## Calculated Young's modulus, elastic constant C44, mean nearest-neighbour distance and elastic constant C12 for crystals that contain phosphorus

Below are the Young's modulus, elastic constant C44, mean nearest-neighbour distance and elastic constant C12 of 12 crystals that contain phosphorus. All values were calculated with PET-MAD-S 1.6 in UPET.

```
crystal     structure  Young's modulus (GPa)  C44 (GPa)  mean nearest-neighbour distance (Å)  C12 (GPa)
K3Li3AsP          R3m                   16.6       10.0                                 2.79       10.8
RbMgInP2        P-4m2                   30.1        3.8                                 2.77       12.7
RbTi2PC          P4mm                   43.2        6.0                                 2.37       58.2
In5As4P         I-4m2                   65.0       34.1                                 2.62       28.0
In4AsP3          P3m1                   74.8       23.8                                 2.57       47.8
Al2InAsP2        P3m1                   95.3       33.1                                 2.42       44.9
AlGa2In3P6       P3m1                   97.9       31.8                                 2.43       51.1
Al3As2P          P3m1                  104.9       36.8                                 2.41       43.6
Y3InP4          Pm-3m                  111.2       29.6                                 2.83       25.7
Y3AlP4          Pm-3m                  123.9       34.8                                 2.80       24.8
InB2P3             R3                  141.8       53.7                                 2.07       56.3
MoP            I4_1md                  278.8      111.2                                 2.45      133.0
```

Crystals with a larger mean nearest-neighbour distance mostly have a lower elastic constant C12. An exception is MoP, whose mean nearest-neighbour distance of 2.45 Å is larger than that of Al3As2P (2.41 Å), while its elastic constant C12, 133.0 GPa, is higher than that of Al3As2P, 43.6 GPa. MoP has the highest elastic constant C12 in the table, 133.0 GPa, and K3Li3AsP has the lowest, 10.8 GPa. With a mean nearest-neighbour distance of 2.42 Å, Al2InAsP2 is very close to MoP (2.45 Å), but its elastic constant C12 of 44.9 GPa differs clearly from the 133.0 GPa of MoP. These calculations do not show whether all of these crystals can be made, and some of them exist only on paper.